Crystals of two elements and their densities of states near the Fermi level

We consider here 10 crystals of two elements, whose densities of states near the Fermi level were computed with rVV10 in VASP and are listed in the table that follows. The mean atomic mass depends only on the formula and is therefore not a calculated quantity.

| crystal | structure | mean atomic mass (u) | DOS within 0.2 eV of the Fermi level (states/eV per atom) |
|---|---|---|---|
| SiC | P-6m2 | 20.0 | 0.09 |
| NiSi2 | fluorite | 38.3 | 0.31 |
| Al2Cu | Immm | 39.2 | 0.35 |
| Al2Cu | P2_1/m | 39.2 | 0.30 |
| AlCo | CsCl type | 43.0 | 0.44 |
| MgAg | CsCl type | 66.1 | 0.29 |
| TiSe2 | P-3m1 | 68.6 | 0.30 |
| PbS2 | R-3m | 90.4 | 0.51 |
| In3Ge2 | R-3m | 97.9 | 0.49 |
| Ge2Pb3 | R-3m | 153.4 | 0.53 |

Of the crystals in the table, Ge2Pb3 has the highest density of states near the Fermi level, at 0.53 states/eV per atom, and SiC the lowest, at 0.09 states/eV per atom. On the whole, crystals with a higher density of states near the Fermi level also have a higher mean atomic mass, though the tendency is not without exceptions. Compare NiSi2 with MgAg: the density of states near the Fermi level is higher for NiSi2 (0.31 states/eV per atom, against 0.29 states/eV per atom), whereas the mean atomic mass is lower (38.3 u, against 66.1 u).